# Table of lattice parameter c, mean nearest-neighbour distance and density for crystals of space group R-3 that contain fluorine

I ran CHGNet 0.3.0 calculations in the chgnet package for 7 crystals of space group R-3 that contain fluorine, and the table gives the lattice parameter c, mean nearest-neighbour distance and density that came out of them.

| crystal | c (Å) | mean nearest-neighbour distance (Å) | density (g/cm³) |
|---|---|---|---|
| CdSnF6 | 14.8467 | 2.0375 | 4.466 |
| CuSnF6 | 14.0545 | 2.0133 | 4.413 |
| MgMoF6 | 13.9667 | 2.0052 | 3.344 |
| CuMoF6 | 14.0934 | 2.0039 | 4.104 |
| CrSnF6 | 14.4641 | 1.9969 | 4.088 |
| NaAsF6 | 14.3992 | 1.8417 | 2.990 |
| LiAsF6 | 13.1754 | 1.8090 | 3.195 |

As a tendency, the mean nearest-neighbour distance and the density rise together in this table. Compare MgMoF6 with CuMoF6. Although MgMoF6 has the larger mean nearest-neighbour distance, 2.0052 Å against 2.0039 Å, its density of 3.344 g/cm³ is lower than that of CuMoF6, 4.104 g/cm³. The 3 crystals that contain tin have a mean density of 4.322 g/cm³, the others one of 3.408 g/cm³.